This section reports calculated maximum zone-centre phonon frequency without LO shift and density for 6 crystals of space group Im-3. All values were obtained with r2SCAN as implemented in the unnamed plane-wave code.

```
crystal   max. phonon at Γ, no LO shift (cm⁻¹)  density (g/cm³)
CeRu4P12                                 423.8             5.81
IrSb3                                    210.3             9.13
CoSb3                                    267.9             7.59
RhSb3                                    226.8             7.71
FeSb3                                    267.8             7.26
NiSb3                                    218.8             7.26
```

No crystal in the table exceeds the density of IrSb3, which is 9.13 g/cm³, and none falls below that of CeRu4P12, which is 5.81 g/cm³. There is a general tendency for the density to be lower in crystals with a higher maximum zone-centre phonon frequency without LO shift. The tendency does not hold for CoSb3 and NiSb3: with 267.9 cm⁻¹ the maximum zone-centre phonon frequency without LO shift of CoSb3 is higher than the 218.8 cm⁻¹ of NiSb3, while the density of CoSb3, 7.59 g/cm³, is higher than that of NiSb3, 7.26 g/cm³. Descending one group of the periodic table gives the series CoSb3 7.59 g/cm³, RhSb3 7.71 g/cm³, IrSb3 9.13 g/cm³. The density increases steadily along it.